## Computed defect formation energy and maximum shift of a host atom of point defects in crystals that contain ruthenium

The calculations covered 18 point defects in crystals that contain ruthenium. They were done in UPET with PET-MAD-S 1.6. The table records the defect formation energy and maximum shift of a host atom for each.

```
crystal	crystal structure	defect	defect formation energy (eV)	max. shift of a host atom (Å)
YRu2Si2	I4/mmm	Ru interstitial, cell of 26 atoms	3.1	0.646
Al2CuRu	P4/mmm	C interstitial, cell of 33 atoms	2.9	0.349
PtRuRe2Si2	Pmn2_1	Pt vacancy, cell of 23 atoms	2.0	0.302
LaAlRu	Imma	Al-on-Ru antisite, +2.25% biaxial strain in the (001) plane, cell of 24 atoms	0.4	0.284
Al12CoRu	Amm2	Al vacancy (next to 10 Al and 1 Ru), cell of 27 atoms	0.4	0.283
CaRuN2	R3m	N vacancy (4-fold site), cell of 27 atoms	0.4	0.200
Ga3Ru	P4_2/mnm	Ga vacancy (2-fold site), cell of 31 atoms	1.3	0.151
GaRu3	P6_3/mmc	Ga vacancy, cell of 23 atoms	2.7	0.113
Al3CoRhRu	Amm2	Rh vacancy, cell of 23 atoms	2.6	0.081
Pt5Ru3	C2/m	Ru vacancy (next to 5 Pt and 7 Ru), cell of 23 atoms	1.5	0.077
RuO2	rutile	O vacancy, cell of 23 atoms	2.1	0.072
TaRu3	Cu3Au type	Ta vacancy, cell of 31 atoms	4.5	0.066
Ru4Si3Ge	R3	Ge-on-Si antisite, cell of 32 atoms	0.8	0.058
IrRu	Cm	Ir vacancy (site 4 of 5), cell of 29 atoms	2.3	0.052
Al2RhRu	Pm	Al vacancy (site 6 of 6), cell of 23 atoms	4.2	0.043
TiNbRuMo	F-43m	Ti-on-Mo antisite, cell of 32 atoms	-1.0	0.035
Ti5NbRu6	I4/mmm	Ti-on-Ru antisite (next to 2 Nb and 6 Ti), cell of 24 atoms	1.3	0.031
Ti2TaRu3	P4/mmm	Ta-on-Ti antisite, cell of 24 atoms	1.0	0.022
```

The maximum shift of a host atom ranged from 0.022 Å for the Ta-on-Ti antisite in Ti2TaRu3 to 0.646 Å for the Ru interstitial in YRu2Si2. Maximum shift of a host atom and defect formation energy showed no clear relation in this table. Among the crystals that contain silicon, 3 in all, the maximum shift of a host atom averaged 0.335 Å. The remaining crystals averaged 0.124 Å. The defect energies were for neutral defects, with atoms exchanged with the pure elements.